Calculated elastic constant C44, shear modulus, density and elastic constant C13 of crystals that contain silver

Below are 15 crystals that contain silver. Their elastic constant C44, shear modulus, density and elastic constant C13 were computed at the EAM level with LAMMPS 22 Jul 2025.

```
crystal,C44 (GPa),shear modulus (GPa),density (g/cm³),C13 (GPa)
Ag3Au5 (I4/mmm),49.38,33.7,16.2,133
Ta4Ag (I4/mmm),82.82,59.4,15.2,152
TiAgPt2 (P4/mmm),65.27,44.4,14.4,169
Ag3Au2Pd3 (P4mm),54.34,37.5,13.4,127
Cu2AgPt (I-4m2),70.24,42.2,13.1,127
Co3AgW2 (R-3m),69.77,79.2,12.9,161
Ag5Pt (P-3m1),29.15,36.8,12.4,78
Cu2Ag3 (P4/nmm),54.44,29.4,9.8,109
CuAg (R-3m),31.66,34.3,9.5,81
Fe2Co3Ag3 (P4mm),80.76,49.1,9.3,127
CoCu2Ag (I4/mmm),50.59,27.6,9.2,115
Co3Ag (I4/mmm),72.37,46.6,9.2,141
FeAg (P4/mmm),67.64,48.9,9.1,114
Al3Cu4Ag3 (P3m1),26.39,31.2,7.3,78
Al3Ag (I4/mmm),31.94,26.6,4.7,83
```

The elastic constant C44 ranges from 26.39 GPa for Al3Cu4Ag3 to 82.82 GPa for Ta4Ag. So Ta4Ag has the highest value, and Al3Cu4Ag3 has the lowest. A tendency appears when we sort by the shear modulus. As the shear modulus becomes higher, the elastic constant C44 mostly becomes higher. An exception to the trend: Ag5Pt has a higher shear modulus than Cu2Ag3 (36.8 GPa against 29.4 GPa), but a lower elastic constant C44 (29.15 GPa against 54.44 GPa).